## Densities of states near the Fermi level of crystals of space group P4/mmm

Below you'll find densities of states near the Fermi level for 14 crystals of space group P4/mmm. These are calculated values. I used Elk with PBEsol. The structures were relaxed first, with PBE. These calculations used them as they were. The mean atomic mass column comes straight from the formula, not from the calculations.

```
crystal	DOS within 0.2 eV of the Fermi level (states/eV per atom)	mean atomic mass (u)
CuAu	0.291	130.3
InH2F	0.072	34.0
AlCu	0.317	45.3
AlSb	0.545	74.4
ZnNi	0.316	62.0
Ti2AlGa	0.819	48.1
InSb	0.523	118.3
ZrTiN2	0.421	41.8
InCu	0.370	89.2
GaCu	0.334	66.6
CuSn	0.388	91.1
Pt2SiGe	0.496	122.7
TaNbC2	0.338	74.5
NbVC2	0.520	42.0
```

I see no clear link between density of states near the Fermi level and mean atomic mass in this table. Ti2AlGa has the highest density of states near the Fermi level, at 0.819 states/eV per atom. InH2F has the lowest, at 0.072 states/eV per atom. Look at AlCu 0.317 states/eV per atom, GaCu 0.334 states/eV per atom, InCu 0.370 states/eV per atom. One element goes down its group, and the density of states near the Fermi level goes up every time. For NbVC2 the density of states near the Fermi level is 0.520 states/eV per atom, for InSb it is 0.523 states/eV per atom, so nearly the same. The mean atomic mass is 42.0 u for NbVC2 but 118.3 u for InSb.